## Minimum optical phonon frequency and lattice parameter a of crystals with the half-Heusler structure

The entries in the table are the minimum optical phonon frequency and lattice parameter a of 8 crystals with the half-Heusler structure, computed with MACE-MPA-0 in MACE 0.3.16. Unlike the other columns, the mean atomic mass needs no calculation. It is fixed by the formula alone.

```
crystal  min. optical phonon at Γ (cm⁻¹)  a (Å)  mean atomic mass (u)
LiPtSi                               239  5.718                 76.70
RuWSi                                205  5.853                104.33
TiCoSb                               198  5.885                 76.19
MnNiSb                               185  5.922                 78.46
DyNiSb                               148  6.363                114.32
ScPdSb                               159  6.368                 91.05
ScPtSb                               145  6.376                120.60
YPdSn                                 98  6.696                104.68
```

As a rule, though not always, a crystal with a larger lattice parameter a has a lower minimum optical phonon frequency. ScPdSb and DyNiSb show that the rule can fail. The lattice parameter a is larger for ScPdSb (6.368 Å) than for DyNiSb (6.363 Å), whereas the minimum optical phonon frequency is higher for ScPdSb (159 cm⁻¹) than for DyNiSb (148 cm⁻¹). Of the crystals listed, LiPtSi has the highest minimum optical phonon frequency, 239 cm⁻¹, and YPdSn the lowest, 98 cm⁻¹.